# Calculated minimum direct gap and effective hole mass of crystals that contain aluminium

The table below holds 8 crystals that contain aluminium. Its columns give the minimum direct gap and effective hole mass. The values come from calculations with mBJ in VASP. The atomic positions and cells had already been relaxed with r2SCAN.

```json
[
  {"crystal": "Al3GaO6 (Cm)", "minimum direct gap (eV)": 5.9, "hole mass (mₑ)": 4.211},
  {"crystal": "ScAl3N4 (Pm)", "minimum direct gap (eV)": 4.9, "hole mass (mₑ)": 3.106},
  {"crystal": "CaAlPO (P6_3mc)", "minimum direct gap (eV)": 3.9, "hole mass (mₑ)": 0.502},
  {"crystal": "YAl2N3 (C2/c)", "minimum direct gap (eV)": 3.0, "hole mass (mₑ)": 0.655},
  {"crystal": "Al3CuAs2Se2 (P-4m2)", "minimum direct gap (eV)": 1.6, "hole mass (mₑ)": 0.706},
  {"crystal": "Sc2AlN3 (C2/m)", "minimum direct gap (eV)": 1.5, "hole mass (mₑ)": 0.393},
  {"crystal": "YScAl2N4 (P4mm)", "minimum direct gap (eV)": 1.1, "hole mass (mₑ)": 0.442},
  {"crystal": "Al2GaB2As5 (Imm2)", "minimum direct gap (eV)": 1.0, "hole mass (mₑ)": 0.303}
]
```

A larger minimum direct gap usually means a larger effective hole mass in this table. The link is a tendency, not an exact one. CaAlPO and Al3CuAs2Se2 do not fit the tendency. CaAlPO has a larger minimum direct gap (3.9 eV, against 1.6 eV for Al3CuAs2Se2). Its effective hole mass is smaller all the same (0.502 mₑ, against 0.706 mₑ). The minimum direct gap is largest for Al3GaO6 (5.9 eV). It is smallest for Al2GaB2As5 (1.0 eV). Not every crystal in this list is known to be makeable. Calculations of this kind do not settle that. A few exist only on paper.